# Band gap and mean nearest-neighbour distance of crystals of space group I4_1/amd

For 19 crystals of space group I4_1/amd, the table gives the band gap and mean nearest-neighbour distance that r2SCAN calculations in VASP 6.6.1 yield. The formula alone fixes the mean atomic mass, so this column does not depend on the calculations.

| crystal | band gap (eV) | mean atomic mass (u) | mean nearest-neighbour distance (Å) |
|---|---|---|---|
| LiGaO2 | 4.154 | 27 | 1.971 |
| BaCu2O2 | 1.653 | 59 | 1.992 |
| GeO2 | 3.063 | 35 | 1.882 |
| LaMg2 | 0.000 | 63 | 3.281 |
| VWSi4 | 0.000 | 58 | 2.572 |
| AlAg | 0.000 | 67 | 2.827 |
| ZrO2 | 4.482 | 41 | 2.074 |
| LiInO2 | 2.558 | 38 | 2.171 |
| Al | 0.000 | 27 | 2.700 |
| Sb | 0.000 | 122 | 3.128 |
| ScAsO4 | 4.540 | 31 | 1.769 |
| LiFeO2 | 0.000 | 24 | 2.024 |
| LiAlO2 | 7.199 | 16 | 1.893 |
| HfTiSe4 | 1.063 | 90 | 2.404 |
| LiTlO2 | 0.640 | 61 | 2.257 |
| MgCu2 | 0.000 | 50 | 2.598 |
| ZnHgO2 | 0.000 | 74 | 2.099 |
| PrMg2 | 0.000 | 63 | 3.290 |
| Si2Ge | 0.660 | 43 | 2.373 |

Of all entries, PrMg2 has the largest mean nearest-neighbour distance, at 3.290 Å, and ScAsO4 the smallest mean nearest-neighbour distance, at 1.769 Å. When we move to crystals whose band gap is larger, the mean nearest-neighbour distance mostly becomes smaller. The tendency does not hold for HfTiSe4 and LiFeO2. Although HfTiSe4 has a larger band gap (1.063 eV against 0.000 eV), its mean nearest-neighbour distance is larger than that of LiFeO2 (2.404 Å against 2.024 Å). Si2Ge and ZnHgO2 also break the tendency: Si2Ge has the larger band gap, 0.660 eV against 0.000 eV, but its mean nearest-neighbour distance of 2.373 Å is larger than the 2.099 Å of ZnHgO2. The mean nearest-neighbour distance grows steadily as we replace one element by the next one down its group: LiAlO2 1.893 Å, LiGaO2 1.971 Å, LiInO2 2.171 Å, LiTlO2 2.257 Å.